### Calculated bulk modulus, Poisson's ratio and lattice parameter b of crystals of space group Pm that contain selenium

Here we have 7 crystals of space group Pm that contain selenium. For each one the table gives the bulk modulus, Poisson's ratio and lattice parameter b. These are calculated values, from PBE+D3(BJ) runs in VASP.

| crystal | bulk modulus (GPa) | Poisson's ratio | b (Å) |
|---|---|---|---|
| Sb2TeSeS | 34 | 0.2345 | 4.0614 |
| GaIn3Se4 | 28 | 0.2602 | 3.9652 |
| Al4Te2SeS | 28 | 0.2626 | 3.8664 |
| HfPtSe2S2 | 42 | 0.2505 | 3.6489 |
| In4Te2SeS | 25 | 0.2807 | 4.1404 |
| Ga4Te2SeS | 29 | 0.2511 | 3.9021 |
| TiPtSe2S2 | 46 | 0.2389 | 3.5375 |

In this set, TiPtSe2S2 has the highest bulk modulus: 46 GPa. In4Te2SeS lies at the other end, with 25 GPa. The Poisson's ratio and the bulk modulus tend to move in opposite directions in this table. A crystal with a higher Poisson's ratio will most often have a lower bulk modulus. A few may break the pattern. The trend does not hold for every pair. Compare HfPtSe2S2 with Sb2TeSeS. The Poisson's ratio of HfPtSe2S2 is 0.2505, that of Sb2TeSeS is 0.2345. But the bulk modulus of HfPtSe2S2 is higher, at 42 GPa against 34 GPa. Here is a series: Al4Te2SeS 28 GPa, Ga4Te2SeS 29 GPa, In4Te2SeS 25 GPa. Going down the group, the bulk modulus goes up at some steps and down at others.